## Calculated maximum zone-centre phonon frequency without LO shift, elastic constant C44 and Poisson's ratio: crystals that contain tungsten

Here 9 crystals that contain tungsten are listed with maximum zone-centre phonon frequency without LO shift, elastic constant C44 and Poisson's ratio. These values were calculated in UPET with PET-OMAD-S.

| crystal | max. phonon at Γ, no LO shift (cm⁻¹) | C44 (GPa) | Poisson's ratio |
|---|---|---|---|
| CaWO4 (I4_1/amd) | 955.99 | 20.48 | 0.342 |
| W2SiC (P4/mmm) | 494.45 | 23.33 | 0.395 |
| WN (WC type) | 471.42 | 79.72 | 0.351 |
| TiW4 (I4/m) | 280.51 | 94.65 | 0.334 |
| WMo (P4/nmm) | 232.63 | 99.19 | 0.329 |
| NbAl10W (R-3) | 386.30 | 103.92 | 0.199 |
| VW3N4 (P-6m2) | 573.05 | 121.60 | 0.311 |
| Li2WGeO6 (R-3) | 888.15 | 122.33 | 0.236 |
| TaW2N3 (R32) | 525.42 | 138.04 | 0.305 |

Crystals with a higher Poisson's ratio mostly have a lower elastic constant C44. The rule has exceptions. Compare TaW2N3 with NbAl10W. The Poisson's ratio of TaW2N3 is higher: 0.305 against 0.199. The elastic constant C44 of TaW2N3 is higher: 138.04 GPa against 103.92 GPa. The Poisson's ratio is highest for W2SiC (0.395). It is lowest for NbAl10W (0.199).